# Crystals of space group P-3m1 that contain osmium: density and mean nearest-neighbour distance

For 6 crystals of space group P-3m1 that contain osmium, the table gives the density and mean nearest-neighbour distance. These are calculated values, obtained with PBEsol in VASP 6.6.1. The mean atomic mass column is read off the formula of each crystal and was not calculated.

| crystal | density (g/cm³) | mean atomic mass (u) | mean nearest-neighbour distance (Å) |
|---|---|---|---|
| Ti3Ru2Os | 10.46 | 89.33 | 2.64 |
| Ti3RuOs2 | 12.13 | 104.19 | 2.64 |
| CoOs | 16.70 | 124.58 | 2.49 |
| ZrTi2Os3 | 13.69 | 126.27 | 2.66 |
| Zr2TiOs3 | 13.64 | 133.50 | 2.73 |
| RuOs | 17.75 | 145.65 | 2.65 |

- Of all the crystals in the table, RuOs has the highest density, 17.75 g/cm³, and Ti3Ru2Os the lowest, 10.46 g/cm³.
- On the whole, the density is higher where the mean atomic mass is higher, although this is a tendency and not a strict rule.
- One exception: Zr2TiOs3 has a higher mean atomic mass than CoOs (133.50 u against 124.58 u), while its density is lower (13.64 g/cm³ against 16.70 g/cm³).
- One might expect Zr2TiOs3 to be denser than CoOs, since its atoms are heavier. Each atom, however, occupies more room (16.2 Å³ compared with 12.4 Å³), and this is why Zr2TiOs3 ends up less dense.